We calculate the effective electron mass and minimum direct gap of 7 crystals of space group P4/mmm. We use LAK and run the calculations in VASP 6.6.1. The table below shows the results. We take the structures as relaxed with r2SCAN.

```
crystal	electron mass (mₑ)	minimum direct gap (eV)
BaCaHf2O6	0.509	4.799
Sr3Hf2SnO9	0.446	4.500
BaCaZr2O6	0.535	4.292
La2MgGeO6	0.553	3.722
KHf2BiO6	0.483	3.432
SrZrAl2O6	0.671	2.807
BaCaTi2O6	0.651	2.661
```

The table shows a trend. The minimum direct gap is usually smaller in crystals whose effective electron mass is larger. KHf2BiO6 has an effective electron mass of 0.483 mₑ and a minimum direct gap of 3.432 eV. BaCaZr2O6 has a larger effective electron mass, 0.535 mₑ. Its minimum direct gap, 4.292 eV, is nonetheless larger. This pair goes against the trend. The minimum direct gap of BaCaHf2O6 is 4.799 eV. This is the largest value here. The smallest value belongs to BaCaTi2O6, at 2.661 eV. Follow one element down its group: BaCaTi2O6 2.661 eV, BaCaZr2O6 4.292 eV, BaCaHf2O6 4.799 eV. The minimum direct gap rises at each step.